## Crystals with the zinc-blende structure: calculated Debye temperature and shear modulus

I ran PBE+D4 calculations in CP2K for 8 crystals with the zinc-blende structure and collected their Debye temperature and shear modulus in the table below.

```
crystal  elastic Debye temperature (K)  shear modulus (GPa)
InN                             365.33                   51
InP                             289.30                   31
AlSb                            286.94                   30
GaSb                            216.35                   22
CdS                             210.73                   16
CdSe                            173.99                   14
CuSe                            157.22                    9
CdTe                            152.03                   13
```

I see a tendency for the shear modulus to follow the Debye temperature: where the Debye temperature is higher, the shear modulus is mostly higher too. An example against the trend: CuSe has a higher Debye temperature than CdTe, 157.22 K compared with 152.03 K, and still a lower shear modulus, 9 GPa compared with 13 GPa. Crystals that contain cadmium (3 of them) average 14 GPa in shear modulus, while the remaining ones average 29 GPa. The shear modulus goes down step by step in CdS 16 GPa, CdSe 14 GPa, CdTe 13 GPa, as one element is exchanged for the element below it in the same group. I find the highest shear modulus for InN, 51 GPa, and the lowest shear modulus for CuSe, 9 GPa.